I used VASP 6.6.1 with PBE+D3(BJ) to calculate the volume per atom and band gap of the 8 crystals of space group P4mm that contain oxygen in this table.

| crystal | volume per atom (Å³) | band gap (eV) |
|---|---|---|
| Zn3CdO4 | 12.178 | 0.00 |
| TiZnBi2O6 | 13.562 | 1.66 |
| LiSbO2 | 13.864 | 1.28 |
| CdCu2Sn3O6 | 14.749 | 0.00 |
| MgGeO2 | 14.770 | 1.50 |
| GaHgO2 | 14.870 | 0.00 |
| Sn3PbO4 | 18.204 | 0.22 |
| SnPbO2 | 18.653 | 0.60 |

The volume per atom ranges from 12.178 Å³ for Zn3CdO4 to 18.653 Å³ for SnPbO2. The band gap and the volume per atom do not appear to be related in any clear way here. Among the entries, 3 crystals contain tin. Their mean volume per atom is 17.202 Å³, while the others average 13.849 Å³.